Summary of calculated density and volume per atom in crystals of space group P-6m2

Below are 10 crystals of space group P-6m2 with their density and volume per atom, each calculated with PBE using the unnamed code.

\begin{tabular}{lrr}
\hline
crystal & density (g/cm³) & volume per atom (Å³) \\
\hline
Na4Hg & 1.48 & 65.68 \\
MgF3 & 2.26 & 14.94 \\
Si2Ge3 & 5.17 & 17.62 \\
Cr2AsSe & 7.33 & 14.60 \\
YPtS2 & 7.41 & 19.50 \\
FeCo3 & 8.74 & 11.05 \\
Bi4Te3 & 8.77 & 32.95 \\
Hg2O & 9.52 & 24.27 \\
Ta3N & 11.83 & 19.54 \\
Hf7Cl & 12.34 & 21.61 \\
\hline
\end{tabular}

Sorting the crystals by volume per atom does not put them in any recognizable order of density. The density of a crystal is its mean atomic mass over its volume per atom. With u and Å³ as units, the conversion factor to g/cm³ is 1.6605. In this table, Na4Hg has the largest volume per atom, at 65.68 Å³, and FeCo3 the smallest, at 11.05 Å³.